**Point defects in crystals that contain zinc: calculated outward shift of the neighbours and maximum shift of a host atom**

In the table, calculated values of the outward shift of the neighbours and maximum shift of a host atom are given for 21 point defects in crystals that contain zinc. The calculations were performed with UPET at the PET-MAD-S 1.6 level.

| crystal | crystal structure | defect | mean outward shift of neighbours (Å) | max. shift of a host atom (Å) |
|---|---|---|---|---|
| ZnPd | P4/mmm | Zn-on-Pd antisite, cell of 32 atoms | 0.00 | 0.1 |
| ScZn12 | I4/mmm | Zn vacancy (14-fold site), cell of 25 atoms | -0.02 | 0.1 |
| HfZn2 | cubic Laves | Zn-on-Hf antisite, cell of 24 atoms | 0.00 | 0.1 |
| Zn6SeS5 | Cm | Se-on-S antisite (site 2 of 5), cell of 24 atoms | 0.07 | 0.1 |
| Zn2SeS | R3m | Se-on-S antisite (site 2 of 2), cell of 32 atoms | 0.07 | 0.1 |
| ZnPt3 | Cu3Au type | Pt vacancy, cell of 31 atoms | -0.06 | 0.1 |
| Li2Zn | R3m | Li vacancy (site 2 of 2), cell of 26 atoms | -0.04 | 0.1 |
| ZrZnNi4 | F-43m | Zr-on-Zn antisite, cell of 24 atoms | 0.02 | 0.1 |
| Zn2CdS3 | P3m1 | Zn vacancy (site 1 of 4), cell of 35 atoms | 0.00 | 0.2 |
| MgZn5Te3S3 | Pm | Zn-on-Te antisite (site 1 of 3), cell of 24 atoms | -0.12 | 0.2 |
| Zn4Te2SeS | P3m1 | S-on-Te antisite (site 2 of 2), cell of 32 atoms | -0.19 | 0.2 |
| ZnGeAs2 | I-42d | Zn vacancy, cell of 31 atoms | -0.21 | 0.2 |
| ZrZn2 | cubic Laves | Zr vacancy, cell of 23 atoms | -0.02 | 0.2 |
| ZnBe3SeO3 | Pm | Zn vacancy, cell of 31 atoms | 0.15 | 0.2 |
| ZnCd5Hg2Se8 | Cm | Cd vacancy (site 2 of 5), cell of 31 atoms | -0.21 | 0.3 |
| Zn3P2 | P4_2/nmc | P vacancy (site 3 of 3), cell of 39 atoms | -0.18 | 0.4 |
| La2MgZn3Al4 | P-4m2 | Al vacancy (site 3 of 3), cell of 29 atoms | -0.14 | 0.5 |
| Zn3SeS2 | P3m1 | Se vacancy (site 2 of 2), cell of 35 atoms | -0.45 | 0.6 |
| CdZnS2 | R3m | Zn-on-S antisite (next to 3 Cd and 1 Zn), cell of 28 atoms | -0.06 | 0.6 |
| ZnCdHgTe3 | P3m1 | Te vacancy (next to 1 Cd and 3 Hg), cell of 23 atoms | -0.21 | 2.3 |
| ZnHg4Te5 | R3m | Te vacancy (site 3 of 5), cell of 29 atoms | -0.25 | 2.5 |

The largest outward shift of the neighbours in the table is found for the Zn vacancy in ZnBe3SeO3 (0.15 Å), and the smallest for the Se vacancy in Zn3SeS2 (-0.45 Å). The outward shift of the neighbours and the maximum shift of a host atom are found to change in opposite directions in most cases.

The Zn vacancy in ZnBe3SeO3 goes against this: its outward shift of the neighbours is larger than that of the Zn vacancy in ScZn12 (0.15 Å against -0.02 Å), yet its maximum shift of a host atom is larger (0.2 Å against 0.1 Å). For the Zn-on-S antisite in CdZnS2 relative to the Zn vacancy in ZnGeAs2, too, the tendency is not observed. With -0.06 Å against -0.21 Å, the outward shift of the neighbours of the Zn-on-S antisite in CdZnS2 is larger, whereas its maximum shift of a host atom of 0.6 Å is larger than the value of 0.2 Å found for the Zn vacancy in ZnGeAs2. The mean outward shift of the neighbours is -0.22 Å for the 3 crystals that contain mercury and -0.07 Å for those that do not.